A look at band gaps in crystals that contain selenium

Using VASP and evGW0@r2SCAN, we calculated the band gaps for 12 crystals that contain selenium, and the table shows the results. The crystal structures were relaxed beforehand with PBEsol, a different method from the one used for these values. One property here is not a result of the calculations at all: the mean atomic mass follows from the formula alone.

```
crystal,structure,band gap (eV),mean atomic mass (u)
SrMnSeO6,P312,3.5,35.3
Zn3SeS2,P6_3mc,3.2,56.5
Ca2MgSe3,Immm,4.2,56.9
NaGaSe2,I-42d,3.5,62.7
NaGa2AgSe4,I-4,2.3,73.3
Zn4Te2SeS,Cm,2.2,78.5
GaAgSe2,I-42d,1.4,83.9
ZnHgSeS,P3m1,1.2,94.3
AlTlSe2,I4/mcm,1.3,97.3
Cd4Te2SeS,Cm,1.4,102.0
AlGaTl2Se4,I-42m,1.2,102.7
GaTlSe2,I4/mcm,1.1,108.0
```

- Ca2MgSe3 has the largest band gap in the table, at 4.2 eV, and GaTlSe2 the smallest, at 1.1 eV.
- Look down the table and a trend appears: crystals whose band gap is larger usually have a mean atomic mass that is lower.
- Compare Cd4Te2SeS with ZnHgSeS. Cd4Te2SeS has a larger band gap, 1.4 eV against 1.2 eV, and still its mean atomic mass, at 102.0 u, is higher than that of ZnHgSeS, at 94.3 u.
- Split the table in two. The 3 crystals that contain thallium average 1.2 eV in band gap, the others 2.5 eV.

Not all of these crystals are necessarily real. Calculations of this kind do not show which ones can be made, and a few exist only on paper.